# Calculated electron affinity, band gap and ionisation energy of films with (11-20) faces that contain selenium

The table below lists the electron affinity, band gap and ionisation energy of 8 films with (11-20) faces that contain selenium, all calculated with PW91 in GPAW 26.7.0. All calculations start from structures that were relaxed with PBE in a previous step.

<table>
<tr><th>crystal</th><th>crystal structure</th><th>film</th><th>electron affinity (eV)</th><th>band gap (eV)</th><th>ionisation energy (eV)</th></tr>
<tr><td>MnCdSe2(11-20)</td><td>R3m</td><td>8.6 Å</td><td>4.42</td><td>0.5</td><td>4.891</td></tr>
<tr><td>Ge2SnTe2Se(11-20)</td><td>P3m1</td><td>6.3 Å</td><td>4.29</td><td>0.6</td><td>4.923</td></tr>
<tr><td>ZrCdSeC(11-20)</td><td>P3m1</td><td>8.0 Å</td><td>3.80</td><td>0.9</td><td>4.658</td></tr>
<tr><td>Zn2TeSe(11-20)</td><td>R3m</td><td>6.3 Å</td><td>3.79</td><td>1.7</td><td>5.514</td></tr>
<tr><td>ZnCdSeS(11-20)</td><td>P3m1</td><td>8.2 Å</td><td>4.17</td><td>1.9</td><td>6.080</td></tr>
<tr><td>Mg2SeS(11-20)</td><td>P3m1</td><td>12.5 Å</td><td>3.38</td><td>3.0</td><td>6.370</td></tr>
<tr><td>MgZnSe2(11-20)</td><td>P3m1</td><td>4.1 Å</td><td>3.25</td><td>3.1</td><td>6.306</td></tr>
<tr><td>MgZn3Se2S2(11-20)</td><td>P3m1</td><td>4.0 Å</td><td>3.15</td><td>3.1</td><td>6.215</td></tr>
</table>

The ionisation energy is highest for Mg2SeS(11-20), at 6.370 eV, and lowest for ZrCdSeC(11-20), at 4.658 eV. As a rule, though not without exceptions, the crystals whose band gap is larger are also those whose ionisation energy is higher. You can see an exception in MgZn3Se2S2(11-20) and Mg2SeS(11-20): MgZn3Se2S2(11-20) has the larger band gap of the two, 3.1 eV compared with 3.0 eV, and still its ionisation energy (6.215 eV) is lower than that of Mg2SeS(11-20) (6.370 eV). If we split the table into the 3 crystals that contain magnesium and the remaining ones, the mean ionisation energy is 6.297 eV for the first group and 5.213 eV for the second.